### Computed Fermi velocity and density of states near the Fermi level for crystals of space group R-3m

This table lists the Fermi velocity and density of states near the Fermi level of 13 crystals of space group R-3m, calculated with PBE in VASP. Before these calculations, all structures had been relaxed with PBEsol. The mean atomic mass is taken from the formula rather than from the calculations.

```
crystal	mean Fermi velocity (×10⁵ m/s)	DOS within 0.2 eV of the Fermi level (states/eV per atom)	mean atomic mass (u)
V2N	3.00	0.8	39
AlCu	9.68	0.3	45
KSnS2	2.45	0.8	55
NiCu	3.51	0.8	61
SrGaCu2	6.14	0.5	71
Ni3Au	2.38	1.4	93
Zn3Au	10.19	0.3	98
RuMo	5.70	1.0	99
ZnCdTe2	5.78	0.5	108
Ta2GeC	5.73	0.6	112
Ag3Au	13.42	0.3	130
Hg2TeS	5.93	0.5	140
PtW	6.08	0.8	189
```

On the whole, a higher density of states near the Fermi level goes along with a lower Fermi velocity in this table. Not every pair fits. The density of states near the Fermi level of RuMo is higher than that of KSnS2 (1.0 states/eV per atom against 0.8 states/eV per atom), and still the Fermi velocity of RuMo is higher (5.70 ×10⁵ m/s against 2.45 ×10⁵ m/s).

For the 3 crystals that contain gold, the mean Fermi velocity comes to 8.66 ×10⁵ m/s. The remaining crystals average 5.40 ×10⁵ m/s. Ag3Au comes out on top for Fermi velocity with 13.42 ×10⁵ m/s, while Ni3Au sits at the bottom with 2.38 ×10⁵ m/s.